# Computed Poisson's ratio, longitudinal speed of sound, lattice parameter a and bulk modulus of crystals of space group Amm2

Gathered in the table are 8 crystals of space group Amm2, together with their Poisson's ratio, longitudinal speed of sound, lattice parameter a and bulk modulus as calculated with GPAW using r2SCAN.

```json
[
  {"crystal": "Si3Ge5", "Poisson's ratio": 0.24, "longitudinal speed of sound (km/s)": 5.80, "a (Å)": 3.95, "bulk modulus (GPa)": 74.1},
  {"crystal": "Al2Ga2AsP3", "Poisson's ratio": 0.25, "longitudinal speed of sound (km/s)": 6.61, "a (Å)": 3.91, "bulk modulus (GPa)": 86.3},
  {"crystal": "AlB3Sb4", "Poisson's ratio": 0.20, "longitudinal speed of sound (km/s)": 5.52, "a (Å)": 3.86, "bulk modulus (GPa)": 83.6},
  {"crystal": "AlB3As4", "Poisson's ratio": 0.19, "longitudinal speed of sound (km/s)": 7.02, "a (Å)": 3.53, "bulk modulus (GPa)": 112.6},
  {"crystal": "ZnCd3Te3S", "Poisson's ratio": 0.34, "longitudinal speed of sound (km/s)": 3.47, "a (Å)": 4.41, "bulk modulus (GPa)": 44.8},
  {"crystal": "SiGe7", "Poisson's ratio": 0.25, "longitudinal speed of sound (km/s)": 5.13, "a (Å)": 4.00, "bulk modulus (GPa)": 68.2},
  {"crystal": "Mg3ZnTeSe2S", "Poisson's ratio": 0.33, "longitudinal speed of sound (km/s)": 4.55, "a (Å)": 4.18, "bulk modulus (GPa)": 49.5},
  {"crystal": "Ga2In2AsP3", "Poisson's ratio": 0.27, "longitudinal speed of sound (km/s)": 5.25, "a (Å)": 4.05, "bulk modulus (GPa)": 74.8}
]
```

The highest bulk modulus in the set belongs to AlB3As4 (112.6 GPa), and the lowest to ZnCd3Te3S (44.8 GPa). On the whole, the longitudinal speed of sound and the bulk modulus rise together: where the longitudinal speed of sound is higher, the bulk modulus is usually higher too. A counterexample is provided by Si3Ge5, whose longitudinal speed of sound is higher than that of AlB3Sb4 (5.80 km/s against 5.52 km/s) while its bulk modulus is lower (74.1 GPa against 83.6 GPa). A mean bulk modulus of 94.2 GPa is found for the 3 crystals that contain aluminium, whereas the others reach an average of 62.3 GPa.